Calculated values of the density, minimum direct gap and volume per atom are given below for 8 crystals that contain gallium. They were obtained with r2SCAN, using VASP. The mean atomic mass is not a calculated result. It follows directly from the formula.

| crystal | structure | density (g/cm³) | minimum direct gap (eV) | mean atomic mass (u) | volume per atom (Å³) |
|---|---|---|---|---|---|
| NaGaTe2 | I-42d | 4.3 | 2.0 | 86.98 | 33.827 |
| GaAlSb2 | Pmc2_1 | 4.8 | 0.8 | 85.06 | 29.200 |
| Ga2SbP | Pmm2 | 5.0 | 0.5 | 73.05 | 24.283 |
| Ga2BAs3 | P3m1 | 5.3 | 0.3 | 62.50 | 19.744 |
| AlGaInN3 | P2_1 | 5.7 | 2.1 | 42.26 | 12.261 |
| SrLaGaO4 | I4mm | 6.4 | 4.0 | 51.46 | 13.347 |
| Sr2TaGaO6 | I4/m | 7.0 | 4.6 | 52.19 | 12.327 |
| La2GaInO6 | R-3 | 7.2 | 4.1 | 55.84 | 12.950 |

A rough rule holds in this set. A higher density tends to come with a larger minimum direct gap. Treat it as a tendency only. Here is a case that breaks the rule. Ga2BAs3 has a density of 5.3 g/cm³, NaGaTe2 one of 4.3 g/cm³. So the density is higher for Ga2BAs3. Its minimum direct gap is 0.3 eV, though, and that is smaller than 2.0 eV for NaGaTe2. In this table, 3 crystals contain oxygen. Their mean minimum direct gap is 4.2 eV. The remaining crystals average 1.1 eV.